## Crystals that contain copper: density of states near the Fermi level and maximum atomic spin moment

The density of states near the Fermi level and maximum atomic spin moment given here for 18 crystals that contain copper are calculated values, obtained with PBEsol in VASP 6.6.1. The mean atomic mass listed in the table is obtained from the formula alone.

| crystal | structure | mean atomic mass (u) | DOS within 0.2 eV of the Fermi level (states/eV per atom) | max. spin moment of an atom (μB) |
|---|---|---|---|---|
| Cs2CuF4 | I4/mmm | 57.9 | 0.15 | 0.705 |
| CaGdCuO4 | I4mm | 46.4 | 0.26 | 6.777 |
| ZnCuO2 | P4/nmm | 40.2 | 0.31 | 0.420 |
| MnCu2Sb | Heusler | 75.9 | 0.47 | 3.567 |
| NiCuAg | P3m1 | 76.7 | 0.62 | 0.176 |
| ZnCuO2 | I-42d | 40.2 | 0.69 | 0.486 |
| Fe2Co3Cu3 | P-4m2 | 59.9 | 0.70 | 2.644 |
| InCoCu2 | P4mm | 75.2 | 0.71 | 0.598 |
| MnFe2CuGe2 | P3m1 | 62.6 | 0.76 | 2.566 |
| CoNiCuSn | F-43m | 75.0 | 0.87 | 0.407 |
| Al2Co3Cu3 | Amm2 | 52.7 | 0.92 | 0.870 |
| Co2Cu2Ag | C2/m | 70.6 | 0.95 | 1.624 |
| CoNi2Cu2 | R-3m | 60.7 | 0.97 | 1.646 |
| NbVCo3Cu3 | P-4m2 | 63.9 | 1.03 | 0.887 |
| AlCoCuIr | F-43m | 85.4 | 1.04 | 0.875 |
| Cs2CoCuF6 | Fm-3m | 50.2 | 1.09 | 2.650 |
| NiCu2Ru | P4/mmm | 71.7 | 1.41 | 0.672 |
| NiCuPt | half-Heusler | 105.8 | 1.47 | 0.659 |

No consistent connection is found here between maximum atomic spin moment and mean atomic mass. Although the maximum atomic spin moment is almost equal for Al2Co3Cu3 (0.870 μB) and AlCoCuIr (0.875 μB), the mean atomic mass differs markedly, being 52.7 u and 85.4 u respectively. With 6.777 μB, the maximum atomic spin moment of CaGdCuO4 is the largest in the table. That of NiCuAg, 0.176 μB, is the smallest.